The electron affinity, minimum direct gap and ionisation energy shown below were not measured but calculated, with PBEsol in VASP 6.6.1, for 6 films that contain silicon. The structures used here were not relaxed with the same method but had been relaxed beforehand with PBE.

<table>
<tr><th>crystal</th><th>crystal structure</th><th>film</th><th>electron affinity (eV)</th><th>minimum direct gap (eV)</th><th>ionisation energy (eV)</th></tr>
<tr><td>SiO2(0001)</td><td>P3_221</td><td>7.3 Å</td><td>5.098</td><td>3.414</td><td>8.47</td></tr>
<tr><td>SiGeO4(010)</td><td>P2_12_12</td><td>9.4 Å</td><td>4.455</td><td>3.015</td><td>7.45</td></tr>
<tr><td>HfSiO4(010)</td><td>Cmmm</td><td>6.6 Å</td><td>5.321</td><td>2.001</td><td>7.32</td></tr>
<tr><td>SiGe(11-20)</td><td>wurtzite</td><td>7.9 Å, H-capped</td><td>3.146</td><td>1.991</td><td>4.77</td></tr>
<tr><td>TiSiO4(100)</td><td>Cmmm</td><td>12.6 Å</td><td>6.285</td><td>1.312</td><td>7.60</td></tr>
<tr><td>Si3Ge(001)</td><td>P2/m</td><td>13.5 Å, H-capped</td><td>3.794</td><td>0.602</td><td>4.40</td></tr>
</table>

There is a clear trend between the ionisation energy and the minimum direct gap. On the whole, the crystals with a higher ionisation energy also show a larger minimum direct gap. Not every pair follows the trend, however. TiSiO4(100) has a higher ionisation energy than HfSiO4(010), with 7.60 eV compared with 7.32 eV, but its minimum direct gap of 1.312 eV is smaller than the 2.001 eV of HfSiO4(010). Reading down the column, we find that the minimum direct gap is largest for SiO2(0001), at 3.414 eV, and smallest for Si3Ge(001), at 0.602 eV.